**Calculated band gaps of crystals of space group Pm**

Consider the following 11 crystals of space group Pm. Their band gaps were calculated using Quantum ESPRESSO 7.5 at the PW91 level, and the results are given in the table. All geometries were taken from earlier relaxations with PBEsol. The mean atomic mass is not a result of the calculations. It follows directly from the chemical formula.

```
crystal     band gap (eV)  mean atomic mass (u)
Si5GeN8               4.1                 23.22
Ga3AlN4               2.5                 36.52
YAlGa2N4              1.7                 38.92
Si2GeSn3N8            1.4                 42.64
Al2GaInP4             1.3                 45.30
AlGaIn2N4             1.0                 47.80
AlIn3N4               0.4                 53.43
Ni3PtSi4              0.0                 60.44
ZrHf4TiN4             0.0                 90.91
In4Sb2AsP             0.0                101.09
PdPt3Si3Ge            0.0                106.07
```

The band gap and the mean atomic mass broadly move in opposite directions: the crystals with a larger band gap are, for the most part, those with a lower mean atomic mass. Of the crystals listed, 7 contain nitrogen. Their mean band gap is 1.6 eV, against 0.3 eV for the others.